The following table presents calculated values of the mean nearest-neighbour distance, maximum atomic spin moment and density of states near the Fermi level for 9 elemental crystals. The calculations were performed in VASP 6.6.1 with PBE.

| crystal | mean nearest-neighbour distance (Å) | max. spin moment of an atom (μB) | DOS within 0.2 eV of the Fermi level (states/eV per atom) |
|---|---|---|---|
| Ho (hcp) | 3.6348 | 3.5 | 5.1 |
| Fe (Fd-3m) | 2.4708 | 2.9 | 1.0 |
| Sm (R-3m) | 3.7736 | 5.7 | 6.9 |
| Tb (hcp) | 3.5612 | 5.7 | 6.0 |
| Sm (hcp) | 3.7711 | 5.7 | 7.0 |
| Ni (Fd-3m) | 2.4322 | 0.6 | 2.1 |
| Co (P6_3/mmc) | 2.4787 | 1.6 | 0.9 |
| Co (Fd-3m) | 2.4319 | 1.8 | 1.2 |
| Tm (hcp) | 3.6378 | 1.2 | 7.6 |

The highest density of states near the Fermi level in the table belongs to Tm, at 7.6 states/eV per atom, while the lowest is that of Co (P6_3/mmc), at 0.9 states/eV per atom. Crystals with a larger mean nearest-neighbour distance tend to have a higher density of states near the Fermi level as well, although the relation is not strict. Compared with Tm, Sm (R-3m) has the larger mean nearest-neighbour distance (3.7736 Å against 3.6378 Å) and nevertheless the lower density of states near the Fermi level (6.9 states/eV per atom against 7.6 states/eV per atom), contrary to the tendency.